Using GPAW, the minimum direct gap, maximum zone-centre phonon frequency without LO shift and effective electron mass of the 16 crystals that contain phosphorus collected in this table were computed with PBEsol.

```
crystal     structure  minimum direct gap (eV)  max. phonon at Γ, no LO shift (cm⁻¹)  electron mass (mₑ)
AlPO4             I-4                    5.741                                  1087                0.55
Al2InP2N        I-4m2                    0.327                                   484                0.08
In6AsP5            Cm                    0.421                                   334                0.03
B6P              R-3m                    2.418                                  1059                0.37
K2Mg2SbP         P4mm                    1.209                                   302                0.20
Al4As3P          Pmm2                    1.298                                   413                0.30
Al4AsP3         I-42m                    1.395                                   431                0.30
AlIn4As3P2         C2                    0.435                                   406                0.04
MgSiP2          I-42d                    1.145                                   480                0.35
CuBiPCl        Pmn2_1                    0.804                                   369                0.23
NaIn3P2Te2      P-4m2                    0.443                                   307                0.08
Al8As5P3           Pm                    1.244                                   435                0.31
K4ZnAsP           R3m                    0.956                                   395                0.25
RuAsP          Pmn2_1                    0.844                                   460                0.69
Mg2PCl          P-6m2                    1.154                                   341                0.28
FeP2             Pnnm                    0.660                                   500                1.18
```

Crystals with a higher maximum zone-centre phonon frequency without LO shift tend to have a larger effective electron mass as well. One deviation concerns Al2InP2N and Al4As3P, where the maximum zone-centre phonon frequency without LO shift is higher for Al2InP2N (484 cm⁻¹, compared with 413 cm⁻¹ for Al4As3P) but the effective electron mass of Al2InP2N (0.08 mₑ) is smaller than that of Al4As3P (0.30 mₑ). Likewise, AlIn4As3P2 shows the higher maximum zone-centre phonon frequency without LO shift when compared with K2Mg2SbP (406 cm⁻¹ and 302 cm⁻¹, respectively), but its effective electron mass is smaller (0.04 mₑ against 0.20 mₑ). Among these crystals, AlPO4 has the highest maximum zone-centre phonon frequency without LO shift, 1087 cm⁻¹, and K2Mg2SbP the lowest maximum zone-centre phonon frequency without LO shift, 302 cm⁻¹.